This table covers 18 crystals that contain nitrogen. It shows density, formation energy and volume per atom. These were computed with LDA, using CP2K.

| crystal | density (g/cm³) | formation energy (eV/atom) | volume per atom (Å³) |
|---|---|---|---|
| Zn3SiGe2N6 (C2/m) | 7.0 | -0.321 | 9.0 |
| TiN (rock salt) | 5.7 | -2.267 | 9.1 |
| Al3InB2N6 (P1) | 4.3 | -1.218 | 9.8 |
| YScAl2N4 (R-3m) | 4.9 | -1.799 | 10.2 |
| YSc3AlN5 (R3m) | 4.9 | -2.112 | 10.9 |
| Al5GaPN5 (P3m1) | 3.7 | -1.339 | 11.5 |
| Y2ScAlN4 (R-3m) | 5.4 | -1.948 | 11.7 |
| Al3BP2N2 (P-4m2) | 3.0 | -0.940 | 12.5 |
| YAl3In2N6 (Cm) | 5.2 | -1.175 | 12.8 |
| Zr2Si2GeSnN8 (Pm) | 4.9 | -1.054 | 13.2 |
| BSbN2 (P-3m1) | 4.9 | 0.328 | 13.7 |
| ScInN2 (P-4m2) | 5.4 | -1.095 | 14.5 |
| Ti3P2N2 (P2_1/m) | 3.8 | -1.181 | 14.6 |
| Ga4SbAsN2 (P3m1) | 6.2 | -0.204 | 16.8 |
| Al2InP2N (P3m1) | 3.7 | -0.537 | 18.1 |
| GaIn5As3N3 (Cm) | 6.3 | -0.072 | 19.9 |
| Sn3P2N2 (P2_1/m) | 5.1 | 0.189 | 20.6 |
| In6As3P2N (P3m1) | 5.6 | -0.093 | 24.5 |

The volume per atom ranges from 9.0 Å³ for Zn3SiGe2N6 to 24.5 Å³ for In6As3P2N. Formation energy and volume per atom tend to go together. Where the formation energy is higher, the volume per atom is usually larger too.

Compare Zn3SiGe2N6 with Y2ScAlN4. Zn3SiGe2N6 has the higher formation energy: -0.321 eV/atom against -1.948 eV/atom. Its volume per atom is smaller, though: 9.0 Å³ against 11.7 Å³. Al3BP2N2 versus Ti3P2N2 is likewise an exception. Formation energy: -0.940 eV/atom for Al3BP2N2, -1.181 eV/atom for Ti3P2N2. So Al3BP2N2 has the higher formation energy. Volume per atom: 12.5 Å³ for Al3BP2N2, 14.6 Å³ for Ti3P2N2. So its volume per atom is smaller. 3 crystals here contain arsenic. Their mean volume per atom is 20.4 Å³. For the others, it is 12.8 Å³.